## On the transverse speed of sound and elastic constant C12 of crystals of three elements

Calculations with PBE in VASP provide the transverse speed of sound and elastic constant C12 of 7 crystals of three elements, which are set out in the table below. The mean atomic mass requires no calculation, since it is fixed by the chemical formula alone.

| crystal | transverse speed of sound (km/s) | mean atomic mass (u) | C12 (GPa) |
|---|---|---|---|
| Mg4TiN4 (P-43m) | 5.15 | 22.3 | 69.38 |
| AlB3P4 (P-43m) | 6.12 | 22.9 | 74.62 |
| MgZrO3 (R-3) | 3.92 | 32.7 | 128.48 |
| YSc2N3 (P-3m1) | 5.31 | 36.8 | 93.26 |
| SrAgN (P4_2/mmc) | 2.44 | 69.8 | 41.70 |
| RbKAu2 (Heusler) | 1.08 | 129.6 | 8.14 |
| TlSbTe2 (R-3m) | 1.62 | 145.3 | 14.25 |

In most cases, a crystal whose mean atomic mass is higher than that of another has the lower transverse speed of sound of the two, though some pairs depart from this pattern. An exception can be seen in AlB3P4 compared with Mg4TiN4, since AlB3P4 has a higher mean atomic mass (22.9 u as opposed to 22.3 u) but a higher transverse speed of sound (6.12 km/s as opposed to 5.15 km/s). Within this set, AlB3P4 has the highest transverse speed of sound, at 6.12 km/s, whereas RbKAu2 has the lowest transverse speed of sound, at 1.08 km/s.